Here are calculated lattice thermal conductivity at 300 K, lattice parameter a and entropy at 298 K for 11 crystals of space group I-42m. The calculations were done with PBEsol in VASP.

```
crystal,lattice thermal conductivity at 300 K (W/(m K)),a (Å),entropy at 298 K (J/(K·mol of atoms))
GaAl3N4,97,4.4070,12
Zr3HfO8,4,5.0603,19
ZrHf3O8,4,5.0357,20
Al3InP4,25,5.5687,24
AlGa2InP4,36,5.5473,27
Ga3InP4,48,5.5474,28
GaAl3As4,39,5.6782,29
Al4SbAs3,37,5.8055,29
AlGa2InAs4,18,5.7684,34
Al3GaSb4,31,6.1565,35
ZnCu2GeTe4,10,5.9939,41
```

I see no clear relation between lattice parameter a and lattice thermal conductivity at 300 K in this table. Of the entries, 6 contain gallium. Their mean lattice thermal conductivity at 300 K is 45 W/(m K), while the other crystals come to 16 W/(m K). These calculations say nothing about whether every crystal listed here can actually be made, and some are known only on paper.